### Bulk modulus and elastic constant C11 of crystals of space group P4/nmm that contain phosphorus

The table lists the bulk modulus and elastic constant C11 of 11 crystals of space group P4/nmm that contain phosphorus, calculated with MACE-MPA-0 in MACE.

```
crystal  bulk modulus (GPa)  C11 (GPa)
NaMnP                    38        100
NaZnP                    46         90
Li2CeP2                  51        106
CaGeBP                   56         86
MgSnP                    57         99
NbPO5                    93        255
LaNiBP                  100        171
LaFePS                  114        173
TaPO5                   121        311
TaSiP                   154        254
VMnP                    179        196
```

The bulk modulus tends to be higher where the elastic constant C11 is higher. Counterexample: NaMnP and CaGeBP. Elastic constant C11: 100 GPa and 86 GPa. Bulk modulus: 38 GPa and 56 GPa. So NaMnP has the higher elastic constant C11 and yet the lower bulk modulus.